Below, 11 films with (0001) faces are listed together with their work function and surface energy, which were obtained from PBE calculations in Quantum ESPRESSO.

```
crystal,crystal structure,film,work function (eV),surface energy (J/m²)
La(0001),hcp,12.1 Å,3.201,0.7
Mg3Au(0001),P6_3/mmc,17.2 Å,3.300,0.9
Li(0001),hcp,12.7 Å,3.349,0.5
Zr(0001),P6/mmm,8.4 Å,3.424,2.0
Al3In(0001),P6_3/mmc,12.8 Å,3.952,0.5
ScCd3(0001),P6_3/mmc,4.9 Å,3.988,0.7
TaSi2(0001),P6_222,13.2 Å,4.209,2.4
Cu(0001),hcp,6.3 Å,4.758,1.4
Co2Ru(0001),CdI2 type,18.7 Å,4.968,2.3
ZnIr2Si2(0001),P-3m1,5.5 Å,5.039,1.2
Te(0001),P3_121,17.9 Å,5.063,0.4
```

Of all entries, Te(0001) has the largest work function, at 5.063 eV, while La(0001) has the smallest, at 3.201 eV. The values show no evident connection between the surface energy and the work function.